Listed below are the band gaps of 6 crystals of space group P2_1/m, as calculated with G0W0@PBE using VASP 6.6.1. The geometries were not relaxed in these calculations but had been optimized earlier with r2SCAN+D3(BJ). Unlike the other columns, the mean atomic mass is not obtained from the calculations but from the formula of each crystal.

\begin{tabular}{lrr}
\hline
crystal & mean atomic mass (u) & band gap (eV) \\
\hline
TiS3 & 36 & 1.0 \\
Mo2SeS3 & 61 & 1.2 \\
WMoSe3S & 91 & 1.2 \\
W2SeS3 & 90 & 1.3 \\
ZrS3 & 47 & 2.0 \\
AgCNO & 37 & 4.9 \\
\hline
\end{tabular}

Of the crystals listed, AgCNO has the largest band gap (4.9 eV) and TiS3 the smallest band gap (1.0 eV). For the crystals in the table, the band gap gives no clear indication of the mean atomic mass. The 3 crystals that contain selenium have a mean band gap of 1.2 eV, whereas the mean for the remaining crystals is 2.6 eV.